Calculated mean nearest-neighbour distance, density and heat capacity at 300 K of crystals of space group P-3m1 that contain phosphorus

The following table contains 6 crystals of space group P-3m1 that contain phosphorus. For each, the mean nearest-neighbour distance, density and heat capacity at 300 K were computed with PET-OMAD-S in UPET 0.3.1.

```
crystal  mean nearest-neighbour distance (Å)  density (g/cm³)  isobaric heat capacity at 300 K (J/(K·mol of atoms))
BaMg2P2                                2.749              3.4                                                 23.28
CaZn2P2                                2.504              4.2                                                 23.20
SrZn2P2                                2.550              4.7                                                 23.41
CaCd2P2                                2.668              5.0                                                 23.76
SrCd2P2                                2.709              5.4                                                 23.90
BaCd2P2                                2.755              5.7                                                 24.00
```

A higher heat capacity at 300 K mostly goes together with a higher density in this table. One departure from the trend concerns BaMg2P2 and CaZn2P2. With a heat capacity at 300 K of 23.28 J/(K·mol of atoms), BaMg2P2 lies above CaZn2P2 at 23.20 J/(K·mol of atoms), but its density, 3.4 g/cm³, is lower than that of CaZn2P2, 4.2 g/cm³.